Here are 9 crystals of space group P4mm that contain oxygen with their band gap and formation energy. The values come from PBE calculations run in CP2K. Mean atomic mass is just worked out from the formula, so it isn't a computed result like the other columns.

```
crystal     band gap (eV)  formation energy (eV/atom)  mean atomic mass (u)
Li2TaNbO6           1.805                     -2.6023                 38.37
KLaTaInO6           1.805                     -2.5442                 56.98
HfTi2Pb3O9          1.717                     -2.4007                 69.32
ZrGeO3              1.500                     -2.2527                 42.37
KScTaBiO6           1.690                     -2.1381                 57.00
Ti2SnPb3O9          1.038                     -1.9640                 65.34
ReMoO6              0.000                     -1.7869                 47.27
LiSnO3              0.000                     -1.0963                 34.73
Ti2Ge2TeO           0.000                     -0.6500                 64.10
```

For the 3 crystals that contain tantalum, the mean band gap is 1.767 eV. For all the others it is 0.709 eV. Broadly, the crystals with a larger band gap are the ones with a lower formation energy, though there are exceptions. One exception is KScTaBiO6 compared with ZrGeO3: the band gap of KScTaBiO6 is larger (1.690 eV against 1.500 eV), but its formation energy is higher, at -2.1381 eV/atom against -2.2527 eV/atom. With PBE, calculated band gaps usually come out below measured ones.